For each of 12 point defects in crystals that contain zirconium, the table gives the defect formation energy and outward shift of the neighbours as calculated with PBEsol in VASP 6.6.1.

| crystal | crystal structure | defect | defect formation energy (eV) | mean outward shift of neighbours (Å) |
|---|---|---|---|---|
| ZrMn2 | cubic Laves | Mn-on-Zr antisite, cell of 24 atoms | 1.6 | -0.047 |
| ZrTi3N4 | Pm-3m | Zr-on-Ti antisite, cell of 32 atoms | 0.1 | 0.056 |
| Zr2CN | P4/nmm | N vacancy, cell of 31 atoms | 3.6 | 0.076 |
| Zr2HfTiO8 | Pm | Zr vacancy (site 1 of 2), cell of 23 atoms | 14.1 | 0.227 |
| Ba2ZrHfO6 | P4/mmm | Hf vacancy, cell of 39 atoms | 16.9 | 0.110 |
| Zr2TaC2N | I4/mmm | N vacancy, cell of 29 atoms | 2.4 | 0.097 |
| Zr2CO | R-3m | Zr vacancy, cell of 27 atoms | 3.4 | 0.114 |
| ZrTiN2 | R-3m | Zr vacancy, cell of 27 atoms | 2.9 | 0.037 |
| ZrCuSi2 | P4/nmm | Cu vacancy, cell of 31 atoms | 1.6 | -0.059 |
| ZrRuP | P-62m | Ru-on-P antisite (next to 6 Ru and 3 Zr), cell of 27 atoms | 2.4 | 0.037 |
| Zr2HfN3 | P-3m1 | Zr-on-Hf antisite, cell of 24 atoms | 0.1 | 0.034 |
| ZrHfSn2O8 | Pm | Zr-on-Sn antisite (site 1 of 2), cell of 24 atoms | -5.7 | 0.009 |

Of all the entries, the Zr vacancy in Zr2HfTiO8 has the largest outward shift of the neighbours, at 0.227 Å. The smallest outward shift of the neighbours, -0.059 Å, is found for the Cu vacancy in ZrCuSi2. Where the outward shift of the neighbours is larger, the defect formation energy is mostly higher too.

Compare the Zr-on-Ti antisite in ZrTi3N4 with the Mn-on-Zr antisite in ZrMn2: the outward shift of the neighbours is 0.056 Å against -0.047 Å, so larger for the Zr-on-Ti antisite in ZrTi3N4, while the defect formation energy of the Zr-on-Ti antisite in ZrTi3N4 is lower, 0.1 eV against 1.6 eV. The mean outward shift of the neighbours is 0.115 Å over the 4 crystals that contain oxygen and 0.029 Å over the remainder.